## Calculated change in volume per atom, maximum atomic spin moment and maximum gap near the Fermi level of point defects in crystals that contain copper

For 8 point defects in crystals that contain copper, we calculated change in volume per atom, maximum atomic spin moment and maximum gap near the Fermi level with r2SCAN, using the unnamed plane-wave code. The results are given in the following table.

```
crystal    crystal structure                      defect  change in volume (%)  max. spin moment of an atom (μB)  max. gap near the Fermi level (eV)
LaCuO2                  R-3m                      25% Cd                 3.431                             0.144                                1.51
ScGaCu2O4              P-3m1  Hg-doped, cell of 32 atoms                 4.553                             0.093                                1.20
MgCu2SiS4             Pmn2_1  Cl-doped, cell of 32 atoms                 1.695                             0.281                                1.11
Cu2ZnSnS4                I-4  Co-doped, cell of 32 atoms                -0.578                             2.299                                0.48
Cu2SiS3                   Cc  Fe-doped, cell of 36 atoms                 0.578                             3.445                                0.41
AlCuO2              P6_3/mmc  Pt-doped, cell of 32 atoms                 0.601                             0.210                                1.30
ZnCu2GeS4              I-42m                    3.12% Cl                 0.882                             0.197                                0.34
YCuO2                   R-3m   P-doped, cell of 52 atoms                 1.695                             0.237                                2.10
```

The change in volume per atom and the maximum atomic spin moment tend to move in opposite directions: a larger change in volume per atom usually comes with a smaller maximum atomic spin moment. Against this trend, Cl-doped MgCu2SiS4 has a larger change in volume per atom than Pt-doped AlCuO2 (1.695 % versus 0.601 %), and still the maximum atomic spin moment of Cl-doped MgCu2SiS4 is larger: 0.281 μB against 0.210 μB. The mean change in volume per atom is 2.570 % for the crystals outside the group of 4 that contain sulfur, and 0.644 % within that group. The change in volume per atom ranges from -0.578 % for Co-doped Cu2ZnSnS4 to 4.553 % for Hg-doped ScGaCu2O4.